Computed distance to the site's neighbours and change in volume per atom for point defects in crystals that contain boron

The following table gives distance to the site's neighbours and change in volume per atom for 13 point defects in crystals that contain boron. The values were obtained from PBE calculations performed with the unnamed code.

```
crystal    crystal structure                                           defect  mean distance to neighbours (Å)  change in volume (%)
W2B                   I4/mcm  6.25% Re, −2% biaxial strain in the (001) plane                            2.749                -0.193
B2Te5                   I4/m                                         12.5% Zn                            2.625                 0.720
Sc3InB                 Pm-3m                       Ga-doped, cell of 35 atoms                            2.563                 3.310
Ga4B2SbP5               P3m1                       Hg-doped, cell of 48 atoms                            2.453                 1.035
AlBAs2                 P-4m2                                         6.25% Si                            2.428                 1.555
TaZnB4                  Pmmm                       Ga-doped, cell of 24 atoms                            2.427                 0.196
Al2FeB6                 R-3m                                         12.5% Ge                            2.417                 1.701
AlB2P3                Cmc2_1                       Ge-doped, cell of 72 atoms                            2.385                -0.072
AlGaBAs3                P3m1                       Si-doped, cell of 54 atoms                            2.378                -0.207
Re7B3                 P6_3mc                                          16.7% S                            2.322                 2.655
AlBP2                   P3m1                       Zn-doped, cell of 36 atoms                            2.293                -1.021
Mn2AlB2                 Cmmm                       Ni-doped, cell of 25 atoms                            2.149                 0.342
BP                      R-3m                                         6.25% Ge                            2.119                 1.235
```

In terms of distance to the site's neighbours, W2B with 6.25% Re (2.749 Å) and BP with 6.25% Ge (2.119 Å) mark the two ends of the range. Comparing distance to the site's neighbours with change in volume per atom across the table reveals no clear trend.